I used VASP with HSE06 to calculate the maximum atomic spin moment and gap between filled and empty levels for 14 point defects in crystals that contain yttrium. The table gives the values I obtained. The atomic positions and cell shapes come from a relaxation that I had done before with PBEsol.

```
crystal    crystal structure                                                               defect  max. spin moment of an atom (μB)  gap between filled and empty levels (eV)
LaYO3                   P3m1                                                               25% Ca                             0.274                                     0.000
YScInN3                 P3m1                                          Y vacancy, cell of 23 atoms                             0.314                                     0.000
La3YO6                    Pm                                                              16.7% F                             0.203                                     0.525
Y3Sc4N7                 C2/m                                           Mn-doped, cell of 42 atoms                             3.779                                     0.250
LaYAl2O6                 R32                                           Hf-doped, cell of 40 atoms                             0.637                                     0.345
YAl2InN4                P3m1  Y vacancy, +3% biaxial strain in the (0001) plane, cell of 31 atoms                             0.533                                     0.770
YScSi2O7                  C2                                                              14.3% N                             0.568                                     3.098
LaYSc2O6                  R3                           Sc vacancy (site 1 of 2), cell of 29 atoms                             0.526                                     1.626
Y2ScIn3N6                 C2                                                              16.7% C                             0.363                                     0.373
YScGa4N6                  Cm                                                               25% Zn                             0.383                                     0.367
YSc2Al3N6                 C2                                     N interstitial, cell of 37 atoms                             0.231                                     0.501
YScIn2N4                  Pm                                                              6.25% C                             0.282                                     0.000
YGa3N4                  P3m1                                                             6.25% Ge                             0.383                                     0.210
Y2ScAlN4                 R3m                                            C-doped, cell of 32 atoms                             0.310                                     0.832
```

Averaged over the 5 crystals that contain oxygen, the gap between filled and empty levels is 1.119 eV. For the remaining crystals the average is 0.367 eV. I could not find any clear relation between the gap between filled and empty levels and the maximum atomic spin moment in this table.